Exercise: lattice parameter a and elastic constant C13 of crystals of space group P-4m2

Each row of the table is one of 9 crystals of space group P-4m2. The columns give lattice parameter a and elastic constant C13, calculated with PBE+D3(BJ) and the program CP2K 2026.2.

| crystal | a (Å) | C13 (GPa) |
|---|---|---|
| GaAlN2 | 3.15 | 144.98 |
| Al2SbAs | 4.18 | 46.29 |
| Al4As3P | 3.97 | 56.48 |
| AlInB2Sb4 | 4.04 | 47.62 |
| InAlN2 | 3.31 | 129.22 |
| AlInP2 | 4.01 | 58.54 |
| InAlSb2 | 4.50 | 36.15 |
| B2PN | 2.89 | 108.55 |
| In2PN | 3.87 | 71.44 |

Of all the crystals, GaAlN2 has the highest elastic constant C13, with 144.98 GPa. At the other end stands InAlSb2, with 36.15 GPa. A tendency appears when we sort by the lattice parameter a. As the lattice parameter a becomes larger, the elastic constant C13 mostly becomes lower. GaAlN2 and B2PN run against this tendency. Although GaAlN2 has the larger lattice parameter a (3.15 Å, compared with 2.89 Å for B2PN), its elastic constant C13 of 144.98 GPa is higher than the 108.55 GPa of B2PN. Some crystals here contain nitrogen, namely 4 of them. Their elastic constant C13 averages 113.55 GPa. The rest average 49.02 GPa.